# Maximum zone-centre phonon frequency without LO shift, shear modulus and bulk modulus for a set of crystals of space group P2/m

Below you will find 18 crystals of space group P2/m, together with their maximum zone-centre phonon frequency without LO shift, shear modulus and bulk modulus. These numbers were calculated using UPET 0.3.1 and PET-OMat-S.

```
crystal,"max. phonon at Γ, no LO shift (cm⁻¹)",shear modulus (GPa),bulk modulus (GPa)
SrZrZn4Sb4,177.24,13.22,50
NiSbTe4,186.71,13.95,39
BaSrCd4Sb4,128.47,15.32,36
NiCuSe2S2,392.80,16.01,79
Al5Ag,301.02,20.10,81
NaNbCrS4,372.84,23.08,41
Cu2Au3Pd2Si3,356.92,35.05,128
CoNiSe4,226.61,38.57,95
Cr3FeAs4,283.69,42.16,98
Co2AgPd,256.25,57.62,147
Gd2Fe3Ru3Si4,441.67,78.66,148
MnNi2Pt3,260.49,90.46,185
NbVC,715.03,94.51,205
FeReS4,431.38,100.24,142
Li4ScNbN4,655.52,108.61,123
TiNbN2,571.79,119.35,270
Hf5TiN6,540.91,139.65,250
ZrNb2MoN4,532.77,156.84,279
```

There is a tendency here: the higher the shear modulus, the higher the bulk modulus. It does not hold for every pair. Not every pair follows this. The bulk modulus of Li4ScNbN4 (123 GPa) is lower than that of Gd2Fe3Ru3Si4 (148 GPa), even though Li4ScNbN4 has a higher shear modulus, 108.61 GPa against 78.66 GPa. Averaged over the 4 crystals that contain nitrogen, the shear modulus is 131.11 GPa, compared with 45.64 GPa for the remaining crystals. Of the crystals in the table, ZrNb2MoN4 has the highest shear modulus, at 156.84 GPa, and SrZrZn4Sb4 has the lowest, at 13.22 GPa.